## Table of lattice parameter a, density and band gap for crystals of space group Fm-3m that contain oxygen

I calculated lattice parameter a, density and band gap for 10 crystals of space group Fm-3m that contain oxygen with PBEsol, using Quantum ESPRESSO. The results are collected in the table below. The mean atomic mass is not a result of the calculations. It follows directly from the formula.

| crystal | mean atomic mass (u) | a (Å) | density (g/cm³) | band gap (eV) |
|---|---|---|---|---|
| Li2TaNbO6 | 38.37 | 7.8415 | 5.3 | 1.97 |
| SrCaTi2O6 | 31.94 | 7.7371 | 4.6 | 1.87 |
| SrCaSn2O6 | 46.11 | 8.0910 | 5.8 | 1.44 |
| Ba2NaIO6 | 52.05 | 8.3355 | 6.0 | 2.39 |
| Sr2FeMoO6 | 42.30 | 7.8549 | 5.8 | 0.00 |
| Ca2TiReO6 | 41.02 | 7.7265 | 5.9 | 0.00 |
| Ba2ScBiO6 | 62.46 | 8.3571 | 7.1 | 1.76 |
| CaMoPb2O6 | 64.64 | 8.2352 | 7.7 | 1.74 |
| Ca2TiMnO6 | 27.90 | 7.5458 | 4.3 | 0.73 |
| Ba2NbAlO6 | 49.05 | 7.9535 | 6.5 | 3.07 |

Crystals with a larger lattice parameter a mostly have a higher mean atomic mass as well. Li2TaNbO6 and Ca2TiReO6 are an exception. Li2TaNbO6 has the larger lattice parameter a (7.8415 Å against 7.7265 Å). Yet its mean atomic mass is lower, at 38.37 u against 41.02 u.

I find the largest lattice parameter a for Ba2ScBiO6 (8.3571 Å) and the smallest for Ca2TiMnO6 (7.5458 Å). Averaged over the 3 crystals that contain titanium, the lattice parameter a is 7.6698 Å, against 8.0955 Å for the remaining ones.